## Worked example: mean nearest-neighbour distance and minimum optical phonon frequency of crystals that contain lutetium

We start from a table of 11 crystals that contain lutetium. For each one it gives the mean nearest-neighbour distance and minimum optical phonon frequency, as calculated with SevenNet-l3i5 in SevenNet 0.13.0.

| crystal | mean nearest-neighbour distance (Å) | min. optical phonon at Γ (cm⁻¹) |
|---|---|---|
| LaLuGa2S6 (P4/mmm) | 2.5245 | -154.3 |
| Ba2LuAg3O6 (P4/mmm) | 2.2352 | -92.0 |
| La2LuScO6 (P-6m2) | 2.1838 | 67.6 |
| LuH2 (fluorite) | 2.1750 | 869.3 |
| LuTaO4 (P-4m2) | 2.0883 | -158.4 |
| La2LuAlO6 (Cm) | 2.0805 | -113.6 |
| LaLuAl2O6 (I-42m) | 2.0024 | -153.5 |
| Lu2MgO4 (I4/mmm) | 2.0014 | -149.0 |
| Lu2ScAlO6 (R-3) | 1.9991 | 105.6 |
| LuYAl2O6 (I-42m) | 1.9700 | -191.8 |
| Lu2CdSiO6 (R-3) | 1.9458 | 97.9 |

Comparing the minimum optical phonon frequency and the mean nearest-neighbour distance column, we find no clear trend between them. An almost equal minimum optical phonon frequency does not guarantee a similar mean nearest-neighbour distance. LaLuGa2S6 and LaLuAl2O6 have minimum optical phonon frequencies of -154.3 cm⁻¹ and -153.5 cm⁻¹, yet mean nearest-neighbour distances of 2.5245 Å and 2.0024 Å. A word on reading the table: the phonon frequencies shown as negative are imaginary frequencies. They show that this form of the structure is not stable.